### Maximum gap near the Fermi level and defect formation energy for point defects in crystals that contain gallium

For 8 point defects in crystals that contain gallium, the maximum gap near the Fermi level and defect formation energy were calculated with PBEsol in Quantum ESPRESSO 7.5. The values are given below.

| crystal | crystal structure | defect | max. gap near the Fermi level (eV) | defect formation energy (eV) |
|---|---|---|---|---|
| Al2GaN3 | Cm | O interstitial, cell of 37 atoms | 3.1 | 1.26 |
| GaAlN2 | P3m1 | N vacancy (next to 3 Al and 1 Ga), cell of 35 atoms | 2.8 | 5.46 |
| AlGa2N3 | Cm | Al-on-Ga antisite (site 3 of 4), cell of 24 atoms | 2.7 | -1.78 |
| AlGaIn2O6 | Cm | Ga-on-In antisite (site 1 of 2), cell of 30 atoms | 1.9 | -0.36 |
| AlGa5PN5 | R3 | N vacancy (site 3 of 3), cell of 23 atoms | 1.5 | 3.67 |
| GaCuI4 | I-4 | Ga-on-Cu antisite, cell of 30 atoms | 1.5 | 0.43 |
| AlGaInAs3 | Pm | Al-on-Ga antisite (site 1 of 2), cell of 24 atoms | 0.5 | -0.27 |
| Ga2CS | Cm | Ga interstitial, +3.6% biaxial strain in the (10-10) plane, cell of 33 atoms | 0.5 | 2.66 |

No clear relation between the maximum gap near the Fermi level and the defect formation energy is seen in this table. The highest defect formation energy in the table is found for the N vacancy in GaAlN2 (5.46 eV), the lowest for the Al-on-Ga antisite in AlGa2N3 (-1.78 eV). The defects are neutral, and their energies are for atoms exchanged with the pure elements.